The table below lists the density of states near the Fermi level and substitution energy of 11 mercury-doped crystals that contain aluminium, as calculated with PBEsol in GPAW.

| crystal | crystal structure | defect | DOS within 0.4 eV of the Fermi level (states/eV per atom) | substitution energy (eV) |
|---|---|---|---|---|
| Li9Al4 | C2/m | Hg-doped, cell of 26 atoms | 0.3 | -0.56 |
| AlNi4As3 | P-6m2 | Hg-doped, cell of 32 atoms | 0.5 | 1.58 |
| AlMo3 | Pm-3n | Hg-doped, cell of 32 atoms | 0.5 | 2.24 |
| AlBSb2 | R3m | Hg-doped, cell of 28 atoms | 0.2 | 0.59 |
| TiAl3 | I4/mmm | Hg-doped, cell of 36 atoms | 0.5 | 0.80 |
| Ti3Al8Mo | Imm2 | Hg-doped, cell of 24 atoms | 0.6 | 0.60 |
| Zn2Al3 | Immm | Hg-doped, cell of 35 atoms | 0.3 | 0.36 |
| AlB2 | P6/mmm | Hg-doped, cell of 24 atoms | 0.2 | 3.69 |
| Al3Ga | Cmmm | Hg-doped, cell of 32 atoms | 0.4 | 0.36 |
| MgAlB4 | Immm | Hg-doped, cell of 24 atoms | 0.2 | 3.27 |
| NaZrAl4 | Pm | Hg-doped, cell of 24 atoms | 0.5 | 0.02 |

No consistent connection between the substitution energy and the density of states near the Fermi level can be discerned in these data. Of the crystals in the table, Hg-doped AlB2 has the highest substitution energy, at 3.69 eV, and Hg-doped Li9Al4 the lowest, at -0.56 eV.

Grouping the table, we obtain a mean substitution energy of 2.52 eV for the 3 crystals that contain boron and of 0.68 eV for all others. The substitution energy hardly distinguishes Hg-doped AlBSb2 (0.59 eV) from Hg-doped Ti3Al8Mo (0.60 eV). The density of states near the Fermi level, however, does: 0.2 states/eV per atom for Hg-doped AlBSb2, 0.6 states/eV per atom for Hg-doped Ti3Al8Mo. All defects considered here are neutral. Their energies are given for atoms exchanged with the pure elements.